Listed below are the density and volume per atom of 12 crystals that contain oxygen, as obtained from calculations at the CHGNet 0.3.0 level with the chgnet package. Unlike the other columns, the mean atomic mass is not a result of the calculations but is obtained from the formula of each crystal.

| crystal | density (g/cm³) | mean atomic mass (u) | volume per atom (Å³) |
|---|---|---|---|
| CO2 (Pccn) | 2.950 | 14.7 | 8.259 |
| Li2TiO3 (C2/c) | 3.393 | 18.3 | 8.951 |
| TiNbV2O8 (Immm) | 4.657 | 30.9 | 11.013 |
| SrCaO4 (I422) | 4.202 | 31.9 | 12.626 |
| ZrHfTi2O8 (C222) | 5.202 | 41.1 | 13.127 |
| HfRuPb2O6 (I4/m) | 9.787 | 79.0 | 13.402 |
| NaNbO3 (R-3) | 4.016 | 32.8 | 13.553 |
| Sr2ZrHfO6 (I4/m) | 6.351 | 54.1 | 14.144 |
| MgMnSO (Cm) | 3.690 | 31.8 | 14.321 |
| Sr2ZrO4 (I4/mmm) | 4.894 | 47.2 | 16.018 |
| BaZnO2 (P3_121) | 5.535 | 58.7 | 17.605 |
| TaNbO5 (I4mm) | 4.329 | 50.6 | 19.392 |

TaNbO5 shows the largest volume per atom in the set, 19.392 Å³, while the smallest volume per atom, 8.259 Å³, is found for CO2. On the whole, a larger volume per atom is accompanied by a higher mean atomic mass. Sr2ZrO4 and HfRuPb2O6 go against this tendency. Sr2ZrO4 has the larger volume per atom of the two (16.018 Å³ against 13.402 Å³). Yet its mean atomic mass is lower: 47.2 u against 79.0 u. MgMnSO and ZrHfTi2O8 likewise do not follow the tendency. MgMnSO shows the larger volume per atom, 14.321 Å³ compared with 13.127 Å³ for ZrHfTi2O8, but its mean atomic mass, 31.8 u, is lower than the 41.1 u of ZrHfTi2O8. The 3 crystals that contain titanium have a mean volume per atom of 11.030 Å³, compared with 14.369 Å³ for the remaining ones.